The table below lists the formation energy and volume per atom of 6 crystals of two elements, all calculated with PBE+D4 in the unnamed plane-wave code.

\begin{tabular}{lrr}
\hline
crystal & formation energy (eV/atom) & volume per atom (Å³) \\
\hline
NiGe (Pnma) & -0.368 & 13.4 \\
CdSe (rock salt) & -0.505 & 22.6 \\
PbSe (Cmcm) & -0.521 & 28.1 \\
BeI2 (Ibam) & -0.561 & 33.2 \\
MgSe (zinc blende) & -1.265 & 26.2 \\
KCl (zinc blende) & -1.959 & 43.1 \\
\hline
\end{tabular}

If you sort by formation energy, NiGe comes out on top with -0.368 eV/atom and KCl at the bottom with -1.959 eV/atom. There is a general tendency for the volume per atom to be smaller when the formation energy is higher, but it is a tendency, not a strict rule. Compare PbSe with MgSe. Although PbSe has the higher formation energy, -0.521 eV/atom against -1.265 eV/atom, its volume per atom of 28.1 Å³ is larger than that of MgSe, 26.2 Å³.